Table of surface energy and mean nearest-neighbour distance for films with (0001) faces

Each of the 8 films with (0001) faces in the table was calculated with EAM in LAMMPS 22 Jul 2025, and the columns give the resulting surface energy and mean nearest-neighbour distance.

```
crystal       crystal structure    film  surface energy (J/m²)  mean nearest-neighbour distance (Å)
Au(0001)                    hcp  21.9 Å                    0.8                                 2.85
Ag(0001)                   R-3m   4.9 Å                    0.9                                 2.83
Al(0001)               P6_3/mmc  16.6 Å                    0.9                                 2.83
Pd2Pt(0001)               P-3m1  13.5 Å                    1.2                                 2.74
TaMo4(0001)                R-3m   4.6 Å                    2.7                                 2.63
W4Mo(0001)                 R-3m   4.5 Å                    3.4                                 2.63
Cu(0001)                    hcp   6.3 Å                    1.2                                 2.52
Fe3Co2(0001)               R-3m   4.1 Å                    2.2                                 2.36
```

Crystals with a higher surface energy mostly have a smaller mean nearest-neighbour distance, though not without exception. The tendency does not hold for W4Mo(0001) and Fe3Co2(0001). With 3.4 J/m² against 2.2 J/m², W4Mo(0001) leads in surface energy, while its mean nearest-neighbour distance of 2.63 Å is larger than the 2.36 Å of Fe3Co2(0001). The highest surface energy in the table belongs to W4Mo(0001) (3.4 J/m²), the lowest to Au(0001) (0.8 J/m²).